# Calculated density of states near the Fermi level, density and mean nearest-neighbour distance of crystals of four elements

Scope: 10 crystals of four elements. Quantities: density of states near the Fermi level, density and mean nearest-neighbour distance. Method: PBEsol, run in Quantum ESPRESSO 7.5. No calculation is needed for the mean atomic mass, which follows from the formula.

| crystal | mean atomic mass (u) | DOS within 0.2 eV of the Fermi level (states/eV per atom) | density (g/cm³) | mean nearest-neighbour distance (Å) |
|---|---|---|---|---|
| CaLiAlAu (F-43m) | 67.7 | 0.470 | 6.22 | 2.864 |
| TaIr6SiGe (P-6) | 159.4 | 0.671 | 18.61 | 2.571 |
| Al2NiCuPt (P3m1) | 74.3 | 0.442 | 8.65 | 2.441 |
| CoNiSiGe (Pmm2) | 54.6 | 0.520 | 7.69 | 2.350 |
| InAg2IN2 (I-4m2) | 80.9 | 0.321 | 7.80 | 2.345 |
| GeSnPb3C3 (R3m) | 106.1 | 0.379 | 8.58 | 2.295 |
| CoNi3Si3Ge (Pm) | 49.0 | 0.280 | 6.76 | 2.266 |
| Hf2TiNbN4 (R3m) | 69.2 | 0.370 | 10.80 | 2.185 |
| NaNb2BiO6 (Fm-3m) | 51.4 | 0.331 | 6.71 | 2.161 |
| La2HfNiO6 (P4/mmm) | 61.1 | 0.177 | 8.06 | 2.096 |

The mean nearest-neighbour distance and the density of states near the Fermi level tend to rise together. Where the mean nearest-neighbour distance is larger, the density of states near the Fermi level is mostly higher. One exception is InAg2IN2 against Hf2TiNbN4: InAg2IN2 has the larger mean nearest-neighbour distance (2.345 Å against 2.185 Å), yet its density of states near the Fermi level is lower (0.321 states/eV per atom against 0.370 states/eV per atom). For the 3 crystals that contain silicon, the mean density of states near the Fermi level is 0.490 states/eV per atom, compared with 0.356 states/eV per atom for the others. With a mean nearest-neighbour distance of 2.350 Å for CoNiSiGe and 2.345 Å for InAg2IN2, the two are almost equal in mean nearest-neighbour distance. Their density of states near the Fermi level, at 0.520 states/eV per atom and 0.321 states/eV per atom, is not. The density of states near the Fermi level ranges from 0.177 states/eV per atom for La2HfNiO6 to 0.671 states/eV per atom for TaIr6SiGe.